**Computed minimum optical phonon frequency and electronic permittivity for crystals of space group P6_3/mmc**

Here we summarize PBEsol calculations in VASP 6.6.1 of the minimum optical phonon frequency and electronic permittivity for 8 crystals of space group P6_3/mmc.

```
crystal    min. optical phonon at Γ (cm⁻¹)  electronic relative permittivity
AlAuO2                                  58                               8.7
LiTaO2                                  53                               7.7
LaScO3                                  78                               4.5
MgAgBO3                               -238                               4.1
NaYO2                                  -92                               3.7
RbMgBO3                                 86                               3.1
K3Mo2BrO7                               28                               3.0
KO                                      81                               2.7
```

Sorting the crystals by electronic permittivity does not put them in any recognizable order of minimum optical phonon frequency.

In the phonon table, a negative frequency stands for an imaginary one. Any such entry means the structure is not stable in this form.